Computed net spin moments per atom for crystals that contain tellurium

I computed the net spin moments per atom of 9 crystals that contain tellurium at the r2SCAN level with GPAW, and the table below summarizes the values. Before these calculations, I relaxed all structures with PBE. Note on the mean atomic mass: it follows from the formula and does not depend on the calculations.

```
crystal            mean atomic mass (u)  net moment per atom (μB)
MnZnCd2Te4 (Cm)                     107                       0.6
MnCdTe2 (P-3m1)                     106                       1.2
MnCdTe2 (R3m)                       106                       1.2
MnCdTe2 (I-42d)                     106                       1.2
Mn3CdTe4 (P-3m1)                     98                       0.6
Mn2Cd4Te3Se3 (Pm)                    98                       0.8
V4AlTe8 (F-43m)                      96                       0.5
Mn2TeSe (P-6m2)                      79                       0.0
Mn2TeO (P3m1)                        63                       2.2
```

Mn2TeO has the largest net spin moment per atom in the table, at 2.2 μB, while the smallest net spin moment per atom, 0.0 μB, belongs to Mn2TeSe. For these crystals, knowing the net spin moment per atom says little about the mean atomic mass.